Computed density of states near the Fermi level, work function and surface energy for films with (11-20) faces

For 10 films with (11-20) faces, the density of states near the Fermi level, work function and surface energy were calculated with PBEsol using Quantum ESPRESSO, and the results are collected in the table below.

| crystal | crystal structure | film | DOS within 0.2 eV of the Fermi level (states/eV per atom) | work function (eV) | surface energy (J/m²) |
|---|---|---|---|---|---|
| AuPd(11-20) | WC type | 7.0 Å | 0.9 | 5.06 | 1.64 |
| CoPtSeO(11-20) | R3m | 7.7 Å | 0.7 | 4.95 | 0.66 |
| NiCuRu2(11-20) | R-3m | 5.2 Å | 1.6 | 4.62 | 2.78 |
| TaW2C3(11-20) | P-6m2 | 8.8 Å | 0.5 | 4.53 | 3.73 |
| Al6Ni(11-20) | R-3m | 7.0 Å | 0.4 | 4.19 | 1.28 |
| Mo2N(11-20) | R-3m | 5.8 Å | 0.7 | 4.13 | 2.97 |
| CdPb(11-20) | R-3m | 10.1 Å | 0.5 | 3.92 | 0.45 |
| In2Bi(11-20) | P-6m2 | 8.1 Å | 0.5 | 3.75 | 0.40 |
| Y(11-20) | hcp | 5.4 Å | 2.1 | 2.94 | 1.12 |
| Ba3NaN(11-20) | P6_3/mmc | 16.7 Å | 0.8 | 2.54 | 0.28 |

There is no evident relation in this table between the surface energy of a crystal and its density of states near the Fermi level. The density of states near the Fermi level ranges from 0.4 states/eV per atom for Al6Ni(11-20) to 2.1 states/eV per atom for Y(11-20).